# Computed minimum optical phonon frequency, maximum zone-centre phonon frequency without LO shift and mean nearest-neighbour distance for crystals of space group P2_1/c

For 11 crystals of space group P2_1/c, the table gives minimum optical phonon frequency, maximum zone-centre phonon frequency without LO shift and mean nearest-neighbour distance as calculated with r2SCAN+D3(BJ) in the unnamed plane-wave code.

```
crystal,min. optical phonon at Γ (cm⁻¹),"max. phonon at Γ, no LO shift (cm⁻¹)",mean nearest-neighbour distance (Å)
H3CF,-63.11,3163.82,1.151
HC5SIO,12.24,3200.40,1.394
H9C12S2NO,18.27,3267.10,1.204
H9C14NO,23.71,3551.40,1.149
CdH6C2,24.24,3129.09,1.207
TeH3C4,29.71,3217.61,1.242
H10C14SNO,30.04,3230.95,1.174
H3SeC4,33.92,3237.41,1.216
HC2,37.01,3195.65,1.195
H3C8NOF2,42.58,3454.07,1.221
H3C4O,42.90,3280.23,1.149
```

Here, knowing the maximum zone-centre phonon frequency without LO shift of a crystal says little about its mean nearest-neighbour distance. Negative values in the table of phonon frequencies are to be read as imaginary frequencies, and they show that the structure is not stable in this form.